# Work function, surface energy and density of states near the Fermi level of films that contain nickel, calculated

Scope: 10 films that contain nickel. Quantities: work function, surface energy and density of states near the Fermi level. All were calculated with PBEsol in VASP.

| crystal | crystal structure | film | work function (eV) | surface energy (J/m²) | DOS within 0.2 eV of the Fermi level (states/eV per atom) |
|---|---|---|---|---|---|
| NiSi2(110) | fluorite | 11.5 Å | 4.68 | 1.322 | 0.3 |
| Ni2Pd4Si3(010) | Amm2 | 15.9 Å | 4.80 | 2.131 | 0.3 |
| NiSi(010) | Pmmn | 13.1 Å | 4.90 | 1.925 | 0.3 |
| Al4Ni3(001) | C2/m | 18.6 Å | 4.79 | 2.303 | 0.4 |
| Ni2SiGe(100) | P2_1 | 13.7 Å | 4.65 | 0.769 | 0.4 |
| Al2Ni(100) | C2/m | 18.9 Å | 4.44 | 1.617 | 0.4 |
| CoNiGe2(010) | Pmn2_1 | 15.9 Å | 4.74 | 2.453 | 0.7 |
| Al6CoNiRu4(010) | Cmmm | 6.2 Å | 4.90 | 2.457 | 0.8 |
| NiMo3(111) | Cu3Au type | 8.8 Å | 4.89 | 2.887 | 1.2 |
| CoNiPt(100) | P4/nmm | 3.9 Å | 4.82 | 2.478 | 1.4 |

NiSi(010) (4.90 eV) and NiMo3(111) (4.89 eV) are close in work function. Their surface energy values, 1.925 J/m² and 2.887 J/m², are well apart. The trend is positive. Crystals whose work function is larger usually show a higher surface energy. An exception: NiSi(010) has a larger work function than CoNiGe2(010) (4.90 eV, 4.74 eV), but a lower surface energy (1.925 J/m², 2.453 J/m²).